The table below lists the density and formation energy of 11 crystals that contain tin, all calculated with LDA in CP2K. Volumes calculated with LDA tend to be slightly smaller than measured ones, which makes the densities slightly too high.

| crystal | structure | density (g/cm³) | formation energy (eV/atom) |
|---|---|---|---|
| Si3Sn | P2_1/m | 3.778 | 0.148 |
| SiSn | Pmm2 | 4.749 | 0.146 |
| Si3Ge9Sn4 | P3m1 | 5.248 | 0.087 |
| Si2GeSn | P31m | 4.454 | 0.087 |
| Ge11Sn5 | Pm | 5.731 | 0.078 |
| CdSnAs2 | Aem2 | 5.799 | −0.064 |
| ZnSnTe2 | P-6m2 | 5.105 | −0.114 |
| MgGeSn2N4 | I-4 | 5.792 | −0.232 |
| Sn2TeSe | R-3m | 6.582 | −0.307 |
| SnS2 | P6_3mc | 4.703 | −0.497 |
| MgSnO2 | P4mm | 4.306 | −1.824 |

Looking at the density, the largest value belongs to Sn2TeSe (6.582 g/cm³) and the smallest to Si3Sn (3.778 g/cm³). The density and the formation energy vary largely independently of each other across the table. The 4 crystals that contain silicon have a mean density of 4.557 g/cm³, compared with 5.431 g/cm³ for the rest.